### Results for crystals of space group Cmmm: mean nearest-neighbour distance and Young's modulus

The table lists the mean nearest-neighbour distance and Young's modulus of 16 crystals of space group Cmmm, calculated with SevenNet-0 in SevenNet.

| crystal | mean nearest-neighbour distance (Å) | Young's modulus (GPa) |
|---|---|---|
| Cr3MoO8 | 1.946 | 150.84 |
| PtRhO4 | 1.994 | 179.93 |
| TaNbO4 | 2.025 | 187.58 |
| ThVB4 | 2.028 | 218.41 |
| NbAsO4 | 2.042 | 164.75 |
| Sn3PbO8 | 2.104 | 170.87 |
| Sr3TiRu2O9 | 2.129 | 167.69 |
| NbSO | 2.196 | 138.57 |
| Ba3Zr2HfO9 | 2.284 | 227.72 |
| FeCoNi6 | 2.483 | 170.84 |
| Al4NiAgIr2 | 2.609 | 88.08 |
| Zr2VW3 | 2.668 | 76.96 |
| Mg3ZnSe4 | 2.727 | 74.41 |
| Ge3SnS4 | 2.730 | 69.86 |
| YbPdPt4 | 2.745 | 137.83 |
| BaSrAl8 | 2.838 | 38.34 |

In general, a higher Young's modulus goes with a smaller mean nearest-neighbour distance in this table, although the relation does not hold for every pair. One deviation is found for Ba3Zr2HfO9 and Cr3MoO8. The Young's modulus is 227.72 GPa for Ba3Zr2HfO9 and 150.84 GPa for Cr3MoO8, while the mean nearest-neighbour distance is 2.284 Å and 1.946 Å, so the mean nearest-neighbour distance of Ba3Zr2HfO9 is larger despite its higher Young's modulus. The mean nearest-neighbour distance ranges from 1.946 Å for Cr3MoO8 to 2.838 Å for BaSrAl8.

It is not shown by calculations of this type that all of these crystals can be made. Some have so far only been described on paper.